I calculated the substitution energy, maximum atomic spin moment, change in volume per atom and distance to the site's neighbours of 6 arsenic-doped crystals with r2SCAN+D4. The program used was the unnamed code. The results are collected in the table.

```
crystal     crystal structure                      defect  substitution energy (eV)  max. spin moment of an atom (μB)  change in volume (%)  mean distance to neighbours (Å)
Ga3InSeS3                P3m1  As-doped, cell of 32 atoms                       1.8                             0.172                  -0.5                            2.375
Li2Se            antifluorite  As-doped, cell of 48 atoms                       3.4                             0.309                   0.4                            2.602
Ga2S3                      Cc  As-doped, cell of 40 atoms                       2.1                             0.387                   0.7                            2.417
BaAl2Se2S2               Cccm  As-doped, cell of 28 atoms                       3.1                             0.393                   0.8                            2.443
Ga2TeSe2               I4_1md  As-doped, cell of 30 atoms                       1.3                             0.445                  -0.6                            2.441
Sr5TeSe4                 I4/m  As-doped, cell of 40 atoms                       3.1                             0.597                   0.3                            3.192
```

The largest distance to the site's neighbours in the table belongs to As-doped Sr5TeSe4 (3.192 Å). The smallest distance to the site's neighbours belongs to As-doped Ga3InSeS3 (2.375 Å). Crystals with a higher substitution energy tend to have a larger distance to the site's neighbours as well. This is a general trend and not a strict rule. The trend does not hold for As-doped Ga3InSeS3 and As-doped Ga2TeSe2. As-doped Ga3InSeS3 has a substitution energy of 1.8 eV, while As-doped Ga2TeSe2 has 1.3 eV. However, As-doped Ga3InSeS3 has a distance to the site's neighbours of 2.375 Å, which is smaller than the 2.441 Å of As-doped Ga2TeSe2. The mean distance to the site's neighbours differs between two groups. It is 2.411 Å for the 3 crystals that contain gallium. It is 2.746 Å for the others.

We consider only neutral defects. Each energy assumes that atoms are exchanged with the pure elements.